The following table gives the lattice parameter b, formation energy, lattice parameter a and density of 7 crystals of space group Imm2 that contain oxygen. Every value in it was calculated with revTPSS in VASP.

| crystal | b (Å) | formation energy (eV/atom) | a (Å) | density (g/cm³) |
|---|---|---|---|---|
| LaYAl2O6 | 7.490 | -3.3948 | 5.31 | 5.92 |
| LaLuAl2O6 | 7.416 | -3.3733 | 5.26 | 7.48 |
| LaScAl2O6 | 7.428 | -3.2969 | 5.31 | 5.36 |
| Hf2SiGeO8 | 6.539 | -2.7376 | 6.46 | 7.58 |
| Zr2SiGeO8 | 6.565 | -2.6673 | 6.47 | 5.22 |
| SiGeSn2O8 | 6.505 | -1.9246 | 6.46 | 6.11 |
| W2SiGeO8 | 6.269 | -1.8277 | 6.23 | 8.21 |

Broadly, I see lattice parameter a and formation energy rising and falling together here, in the sense that a larger lattice parameter a tends to come with a higher formation energy. Not every pair fits. For Zr2SiGeO8 and W2SiGeO8 the lattice parameter a is 6.47 Å and 6.23 Å, the formation energy -2.6673 eV/atom and -1.8277 eV/atom, so Zr2SiGeO8 has the lower formation energy in spite of its larger lattice parameter a.